For 19 crystals that contain praseodymium, the table gives the formation energy and volume per atom as calculated with PBE in VASP 6.6.1. The mean atomic mass requires no calculation beyond the formula.

```
crystal               formation energy (eV/atom)  volume per atom (Å³)  mean atomic mass (u)
Pr6Ga16Ni6Ir (Fm-3m)                      -0.486                  17.9                 86.39
Pr2NiB10 (Pbam)                           -0.524                  10.3                 34.51
Pr3Mn7C2 (P-3m1)                           0.094                  15.0                 69.28
Pr2MnGe3 (Fmmm)                           -0.572                  22.6                 92.44
PrNi12C6 (R-3m)                            0.125                   9.9                 48.28
Pr6Mg15Fe8C (Fm-3m)                        0.267                  21.2                 55.63
Pr2Mn2In (Cmce)                            0.076                  24.8                101.30
PrNi2AsP (P4/nmm)                         -0.913                  16.1                 72.84
Pr4Ni3Ir7C4 (R-3m)                        -0.153                  14.9                118.52
Pr3MgNi14 (R3m)                           -0.275                  14.3                 70.49
Pr6Fe4Pt13 (Im-3m)                        -0.761                  19.8                156.73
Pr4MnOs (I-4m2)                            0.072                  28.8                134.80
PrNi2Pb2 (P4/nmm)                         -0.208                  21.8                134.54
PrAlIn3Fe6 (R-3c)                          0.276                  18.6                 77.04
Pr4Co5P5 (Cmcm)                           -0.932                  17.2                 72.37
Pr2Mn3C6 (Cmmm)                            0.247                  10.9                 47.15
PrFe9As4 (I4/mcm)                         -0.194                  14.0                 67.37
PrIn4Ni (Cmcm)                            -0.374                  23.1                109.81
PrFe5Ge (P6_3/mmc)                        -0.020                  14.7                 70.39
```

The volume per atom ranges from 9.9 Å³ for PrNi12C6 to 28.8 Å³ for Pr4MnOs. Crystals with a higher mean atomic mass mostly have a larger volume per atom as well.

Compare Pr4Ni3Ir7C4 with Pr6Mg15Fe8C: the mean atomic mass is 118.52 u and 55.63 u, so Pr4Ni3Ir7C4 has the higher mean atomic mass. The volume per atom of Pr4Ni3Ir7C4 (14.9 Å³) is nevertheless smaller than that of Pr6Mg15Fe8C (21.2 Å³). For the 3 crystals that contain indium, the volume per atom averages 22.2 Å³, compared with 16.8 Å³ for all others. With PBE, calculated volumes tend to be slightly too large. The densities are correspondingly slightly too low.